# Crystals of space group Cm: calculated formation energy, density and volume per atom

Here we give the formation energy, density and volume per atom for 6 crystals of space group Cm. These are calculated values, obtained with PBEsol in the unnamed plane-wave code. Keep in mind that the mean atomic mass is taken from the formula and is not an output of the calculations.

| crystal | formation energy (eV/atom) | density (g/cm³) | mean atomic mass (u) | volume per atom (Å³) |
|---|---|---|---|---|
| Al5Ga3As4N4 | -0.23 | 4.4 | 43.74 | 16.5 |
| Si9GeSn2 | 0.09 | 3.5 | 46.90 | 22.4 |
| ZrHfTa4Nb6N12 | -1.38 | 11.2 | 71.63 | 10.6 |
| TaWSi2Ge2 | -0.30 | 10.7 | 94.37 | 14.6 |
| Zr3HfCu2 | -0.09 | 8.6 | 96.54 | 18.6 |
| ZrHf | 0.00 | 10.2 | 134.86 | 22.0 |

Of all the crystals in the table, Si9GeSn2 has the highest formation energy (0.09 eV/atom) and ZrHfTa4Nb6N12 has the lowest formation energy (-1.38 eV/atom). The order of the crystals by volume per atom matches their order by formation energy exactly.